Calculated maximum atomic spin moment, degree of spin polarisation near the Fermi level and Fermi velocity for a set of crystals that contain cobalt

The table below lists the maximum atomic spin moment, degree of spin polarisation near the Fermi level and Fermi velocity of 9 crystals that contain cobalt, calculated with LDA in Quantum ESPRESSO 7.5. The atomic positions and cell shapes had already been relaxed with PBE, not with the method used for these calculations. Unlike the other columns, the mean atomic mass comes from the formula alone, not from the calculations.

```
crystal,max. spin moment of an atom (μB),mean atomic mass (u),degree of spin polarisation (%),mean Fermi velocity (×10⁵ m/s)
CoPdPt (P3m1),2.040,120,65,3.625
Co2RhIr (R-3m),1.712,103,17,3.415
Co2IrRu (C2/m),1.235,103,7,3.307
Fe2CoAu (Pmmm),2.624,92,56,3.093
CoNiCu (P3m1),1.690,60,69,2.922
FeCo2 (I4/mmm),2.549,58,53,3.667
FeCo (R-3m),2.495,57,64,2.770
Mg2Co (CdI2 type),1.288,36,61,2.815
FeCoB2 (Amm2),0.838,34,34,2.018
```

FeCoB2 and FeCo2 mark the lower and upper limits of the Fermi velocity, with 2.018 ×10⁵ m/s and 3.667 ×10⁵ m/s respectively. Sorting the table by Fermi velocity shows the mean atomic mass mostly increasing along with it. Compare FeCo2 and Co2IrRu. The Fermi velocity of FeCo2 (3.667 ×10⁵ m/s) is higher than that of Co2IrRu (3.307 ×10⁵ m/s), but the mean atomic mass of FeCo2 (58 u) is lower than that of Co2IrRu (103 u).